Band gap and lattice parameter a of crystals with the half-Heusler structure

Here we give calculated band gap and lattice parameter a for 12 crystals with the half-Heusler structure. All values come from AM05 runs in SIESTA.

| crystal | band gap (eV) | a (Å) |
|---|---|---|
| LiZnN | 0.692 | 4.87 |
| ZrNF | 3.137 | 5.17 |
| VCoSi | 0.544 | 5.37 |
| NiPtSi | 0.000 | 5.55 |
| TaNiSi | 0.000 | 5.60 |
| NbNiSi | 0.000 | 5.61 |
| LiPtSi | 0.000 | 5.70 |
| NaBeAs | 1.713 | 5.78 |
| TiNiSb | 0.000 | 5.88 |
| LiZnAs | 0.677 | 5.93 |
| HfPtGe | 1.179 | 6.11 |
| TiPtSn | 0.796 | 6.17 |

Comparing band gap with lattice parameter a across the table reveals no clear pattern. The 4 crystals that contain nickel have a mean band gap of 0.000 eV, the others 1.092 eV.